This table gives calculated densities for 7 crystals of two elements. The method is AM05, and the program is ABINIT. The mean atomic mass is not a calculated result. It follows directly from the formula.

| crystal | structure | mean atomic mass (u) | density (g/cm³) |
|---|---|---|---|
| TiB2 | P6/mmm | 23.2 | 4.59 |
| SrO | rock salt | 51.8 | 5.09 |
| AgI | zinc blende | 117.4 | 5.75 |
| TiSe | NiAs type | 63.4 | 6.40 |
| InTe | rock salt | 121.2 | 6.89 |
| PdTe | NiAs type | 117.0 | 9.18 |
| PtMo | WC type | 145.5 | 16.18 |

Crystals with a higher density mostly have a higher mean atomic mass as well. TiSe and AgI go against the tendency. With 6.40 g/cm³ against 5.75 g/cm³, the density of TiSe is higher, while its mean atomic mass, 63.4 u, is lower than that of AgI, 117.4 u.

For AgI the mean atomic mass is larger than for TiSe, but the volume per atom is larger still, 33.9 Å³ against 16.5 Å³. Density being mean atomic mass over volume per atom, AgI ends up the less dense crystal. The density ranges from 4.59 g/cm³ for TiB2 to 16.18 g/cm³ for PtMo.